### Outward shift of the neighbours, maximum shift of a host atom and defect formation energy of point defects in crystals that contain cobalt

This table presents the outward shift of the neighbours, maximum shift of a host atom and defect formation energy of 12 point defects in crystals that contain cobalt. The values were computed with MACE-MPA-0 using MACE.

```
crystal   crystal structure                                                                               defect  mean outward shift of neighbours (Å)  max. shift of a host atom (Å)  defect formation energy (eV)
CoPtSi4                R-3m                                                  Co-on-Pt antisite, cell of 24 atoms                                 −0.13                           0.14                          0.21
AlFeCo2             Heusler                                                         Al vacancy, cell of 31 atoms                                 −0.06                           0.06                          3.17
CrCo3Si4                 R3                                                         Co vacancy, cell of 31 atoms                                 −0.03                           0.12                          1.70
NbCo4W                F-43m                                                   W-on-Nb antisite, cell of 24 atoms                                 −0.03                           0.08                          0.48
CoNiSi2              Pmn2_1  Si vacancy (site 2 of 2), −1.5% biaxial strain in the (100) plane, cell of 31 atoms                                 −0.01                           0.09                          2.80
Co3Ir                 P-6m2                                 Co vacancy (next to 9 Co and 3 Ir), cell of 35 atoms                                 −0.01                           0.05                          1.72
LaCo2P2              I4/mmm                                                          P vacancy, cell of 24 atoms                                  0.01                           0.12                          3.11
CoNi2S4              spinel                                                  Ni-on-Co antisite, cell of 28 atoms                                  0.04                           0.04                          0.07
CoNi3Si8               Pmmm                                 Si vacancy (next to 1 Co and 3 Ni), cell of 23 atoms                                  0.07                           0.10                          1.06
Al2Co             CdI2 type                                                  Al-on-Co antisite, cell of 27 atoms                                  0.18                           0.18                         −0.12
YCo3B2               P6/mmm                                                   Co-on-B antisite, cell of 36 atoms                                  0.20                           0.28                          2.35
ZrCoBi         half-Heusler                                                  Bi-on-Co antisite, cell of 24 atoms                                  0.26                           0.30                          5.92
```

No clear relation between the defect formation energy and the maximum shift of a host atom appears in this table. The extremes of the defect formation energy in this set are the Bi-on-Co antisite in ZrCoBi, at 5.92 eV, and the Al-on-Co antisite in Al2Co, at −0.12 eV, the former being the highest and the latter the lowest.

The energies listed refer to neutral defects and to exchange of atoms with the pure elements.